The table below lists the formation energy, band gap and density of 15 crystals that contain iodine, all calculated with PBEsol in SIESTA.

```
crystal   structure  formation energy (eV/atom)  band gap (eV)  density (g/cm³)
Rb4I3F        Pm-3m                       -1.91           3.46              3.5
BaZrPI          R3m                       -1.28           0.00              5.7
Na3I2Cl        C2/c                       -1.67           3.70              3.4
Na3ICl2        C2/c                       -1.81           3.88              2.9
TiHI       P6_3/mmc                       -0.17           0.00              4.1
KICl2          R-3m                       -1.32           1.87              3.2
RbKPtI6       F-43m                       -1.23           0.00              5.5
NaIO3         P2_13                       -1.00           3.06              4.3
VHI        P6_3/mmc                        0.05           0.00              4.4
K2Na3I5      I4/mmm                       -1.60           3.71              3.5
Cu4IBr3       P-43m                       -0.25           1.00              5.4
Cs2IBrO6         Cm                       -1.02           2.29              5.1
Ca2PI          R-3m                       -1.61           1.59              3.4
ZrPbPI          R3m                       -0.63           0.00              6.7
YBi2IO4      P4/mmm                       -2.03           1.29              7.9
```

YBi2IO4 has the highest density in the table, at 7.9 g/cm³, while Na3ICl2 has the lowest density, at 2.9 g/cm³. The band gap and the density run roughly against each other in this table, in that a larger band gap usually comes with a lower density.

This does not hold for YBi2IO4 and TiHI. The band gap of YBi2IO4 is larger (1.29 eV against 0.00 eV), but its density of 7.9 g/cm³ is higher than the 4.1 g/cm³ of TiHI. Taking only the 3 crystals that contain chlorine, the mean density is 3.2 g/cm³. For the others it is 5.0 g/cm³.